# Calculated formation energy, mean nearest-neighbour distance and density of states near the Fermi level of crystals that contain rhenium

Below are the formation energy, mean nearest-neighbour distance and density of states near the Fermi level of 7 crystals that contain rhenium. They come from r2SCAN calculations in VASP.

```
crystal           formation energy (eV/atom)  mean nearest-neighbour distance (Å)  DOS within 0.2 eV of the Fermi level (states/eV per atom)
TaReWP3 (Cm)                           -0.53                                2.444                                                      0.375
AlRe3 (Cmcm)                            0.00                                2.613                                                      0.676
Re5Mo3 (P4/mmm)                         0.12                                2.697                                                      0.825
ReGe (P2_13)                            0.15                                2.452                                                      0.683
GaRe3 (Pm-3n)                           0.22                                2.515                                                      0.709
Re3SnC (Pm-3m)                          0.53                                2.241                                                      0.986
GaAgRe2 (P4/mmm)                        0.67                                2.634                                                      0.848
```

The mean nearest-neighbour distance is largest for Re5Mo3, at 2.697 Å, and smallest for Re3SnC, at 2.241 Å. We find no clear link between density of states near the Fermi level and mean nearest-neighbour distance in these crystals.